# Worked example: density and lattice parameter a of crystals of space group Pa-3 that contain selenium

Here are 7 crystals of space group Pa-3 that contain selenium together with their density and lattice parameter a. These values are calculated, not measured: the method is r2SCAN, and the program is VASP. Note the difference in kind here: the mean atomic mass comes from the formula alone, not from the calculations.

```
crystal  density (g/cm³)  a (Å)  mean atomic mass (u)
SnSe2O6            4.438  8.231                    41
PdSe2              7.236  6.237                    88
SiSe2              5.281  6.162                    62
RhSe2              7.818  6.051                    87
OsSe2             10.815  5.980                   116
RuSe2              8.080  5.971                    86
CoSe2              7.382  5.800                    72
```

If we sort by lattice parameter a, SnSe2O6 comes out on top with 8.231 Å and CoSe2 ends up last with 5.800 Å. In most rows, the density is lower when the lattice parameter a is larger. This is a tendency rather than a strict rule. A departure from this is found for OsSe2 and CoSe2. Although the lattice parameter a of OsSe2 is larger (5.980 Å versus 5.800 Å), its density is higher (10.815 g/cm³ versus 7.382 g/cm³). RhSe2 and OsSe2 have almost equal lattice parameter a, 6.051 Å and 5.980 Å. Their density, however, is quite different, 7.818 g/cm³ for RhSe2 and 10.815 g/cm³ for OsSe2.